Using VASP with PBEsol, I calculated the formation energy and band gap of 13 crystals of space group Cm that contain tellurium, and these are the values. The mean atomic mass requires no calculation beyond the formula itself.

\begin{tabular}{lrrr}
\hline
crystal & formation energy (eV/atom) & band gap (eV) & mean atomic mass (u) \\
\hline
Ge5Te3S2 & -0.15 & 0.42 & 81.0 \\
Cd5PbTeS5 & -0.50 & 1.18 & 88.1 \\
AlGaTe3 & -0.25 & 0.22 & 95.9 \\
Sc3SbTe5Se & -0.95 & 0.52 & 97.4 \\
Ge4SnTe4Se & -0.15 & 0.30 & 99.9 \\
GaSb3Te4Se2 & -0.18 & 0.00 & 110.3 \\
Cd8Te6SeS & -0.41 & 0.37 & 111.0 \\
Sn5Pb5Te4S6 & -0.40 & 0.00 & 116.6 \\
MgZnPb3Te5 & -0.39 & 0.38 & 134.9 \\
GeSnBi2Te5 & -0.15 & 0.00 & 138.6 \\
Sn2Bi2Te5 & -0.20 & 0.00 & 143.7 \\
Hg6Te5Se & -0.15 & 0.00 & 160.0 \\
Tl2Bi2Te3Se & -0.31 & 0.20 & 161.1 \\
\hline
\end{tabular}

Taking the 3 crystals that contain lead separately, I get a mean band gap of 0.52 eV. The other crystals average 0.20 eV. As a tendency, the crystals whose band gap is larger have a lower mean atomic mass. This does not hold for MgZnPb3Te5 and AlGaTe3. With 0.38 eV against 0.22 eV, MgZnPb3Te5 has the larger band gap, yet its mean atomic mass is higher: 134.9 u against 95.9 u.